Comparing maximum gap near the Fermi level and maximum atomic spin moment across point defects in crystals that contain oxygen

We calculated the maximum gap near the Fermi level and maximum atomic spin moment of 17 point defects in crystals that contain oxygen with PBE+D3(BJ). The calculations were run in VASP. The results are in the table. The structures used here come from an earlier relaxation with r2SCAN.

```
crystal	crystal structure	defect	max. gap near the Fermi level (eV)	max. spin moment of an atom (μB)
BPO4	I-4	P vacancy, cell of 47 atoms	5.12	0.944
Ga2O3	C2/m	Ga vacancy (4-fold site), cell of 29 atoms	1.97	0.657
MgSnO3	R-3	Cu-doped, cell of 40 atoms	1.17	0.630
AlGaO3	R32	Al vacancy, cell of 39 atoms	3.84	0.429
Al3InO6	R3	Al vacancy (site 2 of 3), cell of 39 atoms	3.21	0.423
SnO2	I4_1/amd	P-doped, cell of 30 atoms	0.64	0.385
Li2PNO2	Cmc2_1	25% C	4.16	0.362
GeSnO4	Pc	Al-doped, cell of 24 atoms	2.30	0.362
CsIO3	R3m	P-doped, cell of 45 atoms	1.45	0.357
Li2GeO3	Cmc2_1	Al-doped, cell of 36 atoms	3.61	0.338
Mg4ZnCdO6	Pm	Mg vacancy (site 2 of 4), cell of 23 atoms	2.32	0.310
MgZn3Cd2O6	Cm	Cd vacancy (site 1 of 2), cell of 35 atoms	0.71	0.296
AlInO3	P6_3/mmc	P-doped, cell of 30 atoms	1.27	0.268
Ge2SnO6	C2/c	Bi-doped, cell of 36 atoms	1.83	0.171
NaNO2	Imm2	Na interstitial, cell of 33 atoms	2.16	0.161
Na3ClO	Pm-3m	Te-doped, cell of 40 atoms	2.05	0.160
Mg2ZnO3	P2/m	Li-doped, cell of 48 atoms	3.03	0.065
```

The maximum atomic spin moment is largest for the P vacancy in BPO4, at 0.944 μB. It is smallest for Li-doped Mg2ZnO3, at 0.065 μB. The maximum atomic spin moment does not tell us much about the maximum gap near the Fermi level in this table. There is no clear pattern. For maximum atomic spin moment, Li2PNO2 with 25% C and P-doped CsIO3 are almost equal (0.362 μB and 0.357 μB). For maximum gap near the Fermi level, they are clearly apart (4.16 eV and 1.45 eV).